# Crystals of space group F-43m: densities from calculations

For 17 crystals of space group F-43m we calculated the densities with r2SCAN in GPAW, and the table collects the results. Keep in mind that the mean atomic mass comes from the formula, not from the calculations.

| crystal | mean atomic mass (u) | density (g/cm³) |
|---|---|---|
| Au4PbBi | 200.7 | 15.234 |
| LiMgCdPd | 62.5 | 6.168 |
| MgIn4CdTe8 | 115.5 | 5.796 |
| Li2InAu | 81.4 | 7.902 |
| Na2AuSn | 90.4 | 7.045 |
| Sc2InPd | 77.8 | 6.690 |
| LaScAl4 | 48.6 | 3.961 |
| Li2InCu | 48.1 | 5.129 |
| CuAgPdBi | 121.7 | 11.190 |
| TaNb5 | 107.6 | 9.597 |
| SrTiSnPbO6 | 55.7 | 7.258 |
| In2AuSb | 137.1 | 9.349 |
| TiNbCo4 | 62.8 | 8.194 |
| HfAlIrRu | 124.7 | 13.526 |
| Li2InAg | 59.1 | 5.583 |
| Cd4SiSnO8 | 51.7 | 6.709 |
| Zn4SiSnO8 | 38.3 | 5.985 |

Roughly speaking, the crystals that have the higher mean atomic mass are also the ones with the higher density, though there are exceptions. MgIn4CdTe8 and SrTiSnPbO6 go against the trend. MgIn4CdTe8 has the higher mean atomic mass of the two (115.5 u versus 55.7 u), but its density of 5.796 g/cm³ is lower than the 7.258 g/cm³ we get for SrTiSnPbO6. The volume per atom of MgIn4CdTe8 is 33.083 Å³, against 12.752 Å³ for SrTiSnPbO6. That is why MgIn4CdTe8 is less dense even though its atoms are heavier, since density is mean atomic mass divided by volume per atom. The density spans from 3.961 g/cm³ for LaScAl4 up to 15.234 g/cm³ for Au4PbBi.